# Computed values of mean nearest-neighbour distance and maximum zone-centre phonon frequency without LO shift for crystals that contain rubidium

The mean nearest-neighbour distance and maximum zone-centre phonon frequency without LO shift of 13 crystals that contain rubidium were obtained from LDA calculations run in GPAW 26.7.0, and the results are tabulated here.

| crystal | structure | mean nearest-neighbour distance (Å) | max. phonon at Γ, no LO shift (cm⁻¹) |
|---|---|---|---|
| Cs2RbBiF6 | Fm-3m | 2.49 | 491 |
| RbNaPb2F6 | P4/mmm | 2.43 | 447 |
| RbCaCl3 | cubic perovskite | 2.83 | 317 |
| RbLi4La | P6/mmm | 3.22 | 313 |
| RbScSe2 | R-3m | 2.84 | 276 |
| CsRbMgSe2 | P-4m2 | 2.96 | 252 |
| RbZn4As3 | P4/mmm | 2.61 | 233 |
| Rb2PdTe2 | Immm | 2.99 | 209 |
| RbNaPb2Br6 | P4/mmm | 3.11 | 173 |
| Rb3ICl2 | P-6m2 | 3.27 | 165 |
| RbNaPb2I6 | P4/mmm | 3.32 | 130 |
| Rb2Te | P6_3/mmc | 3.54 | 116 |
| RbPbI3 | cubic perovskite | 3.32 | 104 |

Of the crystals in the table, Cs2RbBiF6 had the highest maximum zone-centre phonon frequency without LO shift, at 491 cm⁻¹, and RbPbI3 the lowest, at 104 cm⁻¹. Crystals with a higher maximum zone-centre phonon frequency without LO shift mostly had a smaller mean nearest-neighbour distance. RbLi4La and RbZn4As3 went against this. With a maximum zone-centre phonon frequency without LO shift of 313 cm⁻¹, RbLi4La exceeded RbZn4As3, at 233 cm⁻¹, yet the mean nearest-neighbour distance of RbLi4La was 3.22 Å and thus larger than the 2.61 Å of RbZn4As3. Of the crystals in the table, 3 contain iodine. Their maximum zone-centre phonon frequency without LO shift averaged 133 cm⁻¹, whereas the others averaged 283 cm⁻¹.